**Computed Young's modulus, minimum optical phonon frequency and volume per atom for crystals of four elements**

For 10 crystals of four elements, the Young's modulus, minimum optical phonon frequency and volume per atom were calculated with PET-OMat-S, using UPET 0.3.1, and are collected in the table.

| crystal | structure | Young's modulus (GPa) | min. optical phonon at Γ (cm⁻¹) | volume per atom (Å³) |
|---|---|---|---|---|
| YScAlN3 | Cmmm | 294.62 | −237.6 | 11.98 |
| Zr2Ti2VN5 | Imm2 | 294.30 | 97.8 | 10.59 |
| Sc6Al2CN | Fm-3m | 199.01 | 109.2 | 17.80 |
| La2ScFeO6 | R-3 | 146.32 | 33.3 | 12.76 |
| Ti2AlFeO6 | R-3 | 133.46 | 143.7 | 10.71 |
| Mg2Cd3SeS4 | Imm2 | 93.91 | 42.1 | 20.33 |
| NaCr2AgF8 | Immm | 53.57 | 80.4 | 14.48 |
| BaMnBiP | I4/mmm | 43.20 | 31.0 | 27.52 |
| Cd3Hg2Se3S2 | R3m | 41.41 | 20.6 | 28.71 |
| CrCdTeSe | R3m | 24.87 | 31.5 | 29.71 |

Crystals with a higher Young's modulus mostly have a smaller volume per atom. Not all crystals follow this pattern. For Sc6Al2CN, the Young's modulus is 199.01 GPa and thus higher than the 133.46 GPa of Ti2AlFeO6, while the volume per atom of Sc6Al2CN (17.80 Å³) is larger than that of Ti2AlFeO6 (10.71 Å³). Among the listed crystals, 3 contain nitrogen. Their mean Young's modulus is 262.64 GPa, compared with 76.68 GPa for the rest. Of the listed crystals, YScAlN3 has the highest Young's modulus, at 294.62 GPa, and CrCdTeSe the lowest, at 24.87 GPa.

Imaginary phonon frequencies are listed as negative values in the table. Where such values occur, the structure is not stable in the given form.